**Computed volume per atom and transverse speed of sound in crystals that contain phosphorus**

For 9 crystals that contain phosphorus I calculated the volume per atom and transverse speed of sound with PBE, using the unnamed code, and the following table sets out the results.

```
crystal     structure  volume per atom (Å³)  transverse speed of sound (km/s)
Rb2P3            Fmmm                33.130                              1.76
Al2Ga2AsP3       Fmm2                21.521                              3.66
Sn2AsP         P4/mmm                23.219                              2.41
Ga3InAs2P2       Fmm2                23.558                              2.91
Al3As2P         I-4m2                22.583                              3.63
AlPO4             I-4                16.056                              3.32
TaNbP2             Pc                15.936                              3.69
GaInP2             Cm                23.519                              3.01
GaIn2Sb2P        P3m1                30.892                              2.17
```

If we sort the table by transverse speed of sound, Rb2P3 comes at one end with 1.76 km/s and TaNbP2 at the other with 3.69 km/s. Where the transverse speed of sound is higher, the volume per atom is mostly smaller. Compare Al2Ga2AsP3 and AlPO4. The transverse speed of sound is 3.66 km/s for Al2Ga2AsP3 and 3.32 km/s for AlPO4, the volume per atom 21.521 Å³ and 16.056 Å³. Here the crystal with the higher transverse speed of sound has the larger volume per atom, contrary to the trend. If I average the transverse speed of sound over the 3 crystals that contain aluminium, I get 3.54 km/s. For the rest the mean is 2.66 km/s.